**Comparing density and mean nearest-neighbour distance across crystals that contain hafnium**

I calculated the density and mean nearest-neighbour distance of 13 crystals that contain hafnium with PET-OMat-S. The program used was UPET. The results are collected in the table. The mean atomic mass follows from the formula alone. No calculation was needed for it.

```
crystal,structure,mean atomic mass (u),density (g/cm³),mean nearest-neighbour distance (Å)
Hf3VCN3,I4mm,80.06,11.68,2.1957
HfCo4Mo,F-43m,85.03,11.10,2.5152
HfMo2N3,P-6m2,68.74,10.66,2.2088
HfCdBi2,R-3m,177.22,10.36,3.2350
HfTiRuN3,P3m1,61.57,9.82,2.1350
LaHfN2,P4/mmm,86.35,9.57,2.4539
ZrHf2SiC2,P3m1,83.39,9.32,2.3694
Zr2HfN3,Cmcm,67.16,9.31,2.2628
ZrHfSiC,P4/mmm,77.45,7.97,2.5227
Hf2TiGeO8,P2,50.46,6.58,1.9441
HfVO4,Pmn2_1,48.90,6.27,1.9266
HfSi4GeN8,I-4,33.97,5.14,1.7763
Hf2WSiO8,R3m,58.07,3.65,1.8077
```

Hf3VCN3 has a density of 11.68 g/cm³. This is the highest density in the table. Hf2WSiO8 has the lowest density, at 3.65 g/cm³. In most cases, a higher mean atomic mass goes with a higher density. One exception can be seen when HfCdBi2 is compared with Hf3VCN3. HfCdBi2 has the higher mean atomic mass, 177.22 u against 80.06 u. But its density is lower, 10.36 g/cm³ against 11.68 g/cm³. Heavier atoms would make HfCdBi2 denser. Its atoms, however, take up more room than those of Hf3VCN3. The volumes per atom are 28.406 Å³ and 11.383 Å³. Because density is mean atomic mass divided by volume per atom, HfCdBi2 ends up less dense. LaHfN2 and HfMo2N3 are another exception. LaHfN2 has the higher mean atomic mass, with 86.35 u against 68.74 u. Still, its density of 9.57 g/cm³ is lower than the 10.66 g/cm³ of HfMo2N3. LaHfN2 has the heavier atoms of the two. Even so, it is the less dense crystal. Its volume per atom is 14.991 Å³, against 10.710 Å³ for HfMo2N3. Since density is mass per volume, this difference in volume explains the result.